# The maximum gap near the Fermi level and maximum shift of a host atom of point defects in crystals that contain arsenic from calculation

Using GPAW 26.7.0 and PBEsol, we determined the maximum gap near the Fermi level and maximum shift of a host atom of 12 point defects in crystals that contain arsenic. The table summarizes these results.

```
crystal,crystal structure,defect,max. gap near the Fermi level (eV),max. shift of a host atom (Å)
GaAlAs2,Cm,"As vacancy (site 1 of 8), cell of 31 atoms",0.202,0.55
GaAs,I-4m2,"As vacancy, −3% biaxial strain in the (001) plane, cell of 31 atoms",0.378,0.60
GaBSbAs,R3m,"As vacancy, cell of 27 atoms",0.426,0.54
AlIn2As2P,Imm2,"P vacancy, cell of 29 atoms",0.435,0.52
B2AsP,P-4m2,"B vacancy, cell of 31 atoms",0.437,0.12
GaInAs2,R3m,"As vacancy (next to 1 Ga and 3 In), cell of 27 atoms",0.448,0.52
GaAl3As4,Amm2,"As vacancy (next to 4 Al), cell of 31 atoms",0.525,0.40
Al2InSbAs2,Imm2,"H interstitial, cell of 31 atoms",0.586,0.44
AlGa5As6,Pm,"Li interstitial, cell of 25 atoms",0.603,0.07
AlGa2As3,P3m1,"Ga vacancy (site 1 of 2), cell of 23 atoms",0.684,0.34
BAs,zinc blende,"As vacancy, cell of 31 atoms",0.743,0.11
AlAs,Cmc2_1,"Al vacancy, −1% biaxial strain in the (10-10) plane, cell of 31 atoms",1.248,0.30
```

The maximum shift of a host atom tended to fall as the maximum gap near the Fermi level rose. The tendency did not hold for the H interstitial in Al2InSbAs2 compared with the B vacancy in B2AsP: with a larger maximum gap near the Fermi level (0.586 eV against 0.437 eV), the H interstitial in Al2InSbAs2 had a larger maximum shift of a host atom, 0.44 Å against 0.12 Å. Despite a similar maximum gap near the Fermi level, 0.435 eV for the P vacancy in AlIn2As2P and 0.437 eV for the B vacancy in B2AsP, their maximum shift of a host atom differed markedly, at 0.52 Å and 0.12 Å.